Set: 17 crystals of four elements. Quantities: band gap and density. Source: PBEsol calculations in ABINIT.

```
crystal      structure  band gap (eV)  density (g/cm³)
KLiNb2Se4        P-3m1            0.6            5.715
Ba3HfTi2O9      P4/mmm            1.8            6.986
Cs2Sn2I3Cl3      P-4m2            0.2            4.080
In4Sb2AsP         P3m1            0.0            5.487
SrLaInO4          I4mm            2.9            6.371
LuYAl2O6           R32            5.3            6.927
Ba2SnPbO6        Fm-3m            0.0            7.736
Ga2In2Sb3P        Amm2            0.0            5.442
ScAl2InO6         Imm2            2.4            5.298
HfGe2SnO8        I-4m2            2.4            6.844
Ca2ZrHfO6        Fm-3m            3.5            5.458
Na2LiScF6        Fm-3m            6.1            2.825
AlGaAsP            R3m            1.2            3.909
SrLi2Ta2O7      I4/mmm            2.2            6.803
Al2GaP2N          P3m1            0.0            3.276
BaTiAl2O6       P4/mmm            0.4            5.454
MgZn2TeS2         P3m1            0.4            4.139
```

The band gap gives no useful guide to the density for these crystals. Top of the range in density: Ba2SnPbO6, 7.736 g/cm³. Bottom: Na2LiScF6, 2.825 g/cm³. Among the 9 crystals that contain oxygen, the mean density is 6.431 g/cm³. Among the others it is 4.359 g/cm³.